Fermi velocity and density of states near the Fermi level across a set of crystals of space group R3m that contain nitrogen

The table gives calculated values of the Fermi velocity and density of states near the Fermi level for 6 crystals of space group R3m that contain nitrogen. The calculations were done in VASP 6.6.1 with r2SCAN+rVV10. Before these calculations, the crystal structures were relaxed with r2SCAN, which is another method. The mean atomic mass in the table is not a result of the calculations. It follows directly from the formula of each crystal.

| crystal | mean atomic mass (u) | mean Fermi velocity (×10⁵ m/s) | DOS within 0.2 eV of the Fermi level (states/eV per atom) |
|---|---|---|---|
| Ag2HN | 57.7 | 2.2 | 0.16 |
| HfVCN | 63.9 | 4.1 | 0.44 |
| NbVCN | 42.5 | 4.6 | 0.42 |
| HfMoCN | 75.1 | 5.4 | 0.37 |
| HfWCN | 97.1 | 6.6 | 0.30 |
| HfNbCN | 74.4 | 6.8 | 0.32 |

The mean atomic mass and the Fermi velocity seem to follow each other: in most cases, a crystal with a higher mean atomic mass also has a higher Fermi velocity. Ag2HN and NbVCN go against this tendency. Ag2HN has the higher mean atomic mass of the two (57.7 u against 42.5 u), but its Fermi velocity (2.2 ×10⁵ m/s) is lower than that of NbVCN (4.6 ×10⁵ m/s).